The table lists band gap and mean nearest-neighbour distance for 7 crystals of space group P4_2/nmc, calculated with vdW-DF-cx in SIESTA 5.4.2.

| crystal | band gap (eV) | mean nearest-neighbour distance (Å) |
|---|---|---|
| HfO2 | 4.59 | 2.0659 |
| ZrO2 | 3.92 | 2.0859 |
| ZnCl2 | 3.87 | 2.3145 |
| TiO2 | 2.40 | 1.8982 |
| GeS2 | 0.87 | 2.2801 |
| ZrS2 | 0.71 | 2.5472 |
| ZrSe2 | 0.49 | 2.6850 |

The largest band gap is found for HfO2 and the smallest band gap for ZrSe2, at 4.59 eV and 0.49 eV. A larger band gap generally goes with a smaller mean nearest-neighbour distance in this set. One exception is ZrO2 compared with TiO2: its band gap is larger (3.92 eV against 2.40 eV), but its mean nearest-neighbour distance is larger (2.0859 Å against 1.8982 Å). The 3 crystals that contain oxygen have a mean band gap of 3.64 eV, the others one of 1.49 eV. Along ZrO2 3.92 eV, ZrS2 0.71 eV, ZrSe2 0.49 eV, where only one element changes down its group, the band gap falls at each step.